**Crystals that contain nickel: formation energy and density of states near the Fermi level**

The table below covers 14 crystals that contain nickel and gives the formation energy and density of states near the Fermi level of each. PBEsol calculations in the unnamed code supply every value.

```
crystal,formation energy (eV/atom),DOS within 0.2 eV of the Fermi level (states/eV per atom)
ZrNiGe (P6_3mc),-0.85,0.27
Al3NiIrRu (P4mm),-0.78,0.27
La2GaNiSb4 (P-4m2),-0.69,0.37
AlNi2 (P-3m1),-0.51,0.57
GaNi5P (P4/mmm),-0.50,0.19
CoNiRuSi6 (P3m1),-0.47,0.35
Al2NiCu (Heusler),-0.46,0.23
ZrInNi4 (F-43m),-0.42,0.86
Mn6AlNiC2 (P4/mmm),-0.08,0.92
AlNiRu2 (F-43m),-0.08,1.21
Fe2Co3Ni3 (Pmmm),-0.04,0.82
NiCu2 (Immm),0.02,0.58
CrNi3 (R-3m),0.05,1.49
Co3Ni3Ru2 (P-4m2),0.15,1.57
```

In most cases, a crystal whose density of states near the Fermi level is higher also has a higher formation energy. La2GaNiSb4 breaks the pattern relative to Al2NiCu. Its density of states near the Fermi level is higher (0.37 states/eV per atom against 0.23 states/eV per atom), while its formation energy is lower (-0.69 eV/atom against -0.46 eV/atom). The formation energy ranges from -0.85 eV/atom for ZrNiGe to 0.15 eV/atom for Co3Ni3Ru2. With densities of states near the Fermi level of 0.57 states/eV per atom and 0.58 states/eV per atom, AlNi2 and NiCu2 are almost alike in this respect. Their formation energies, -0.51 eV/atom and 0.02 eV/atom, are not.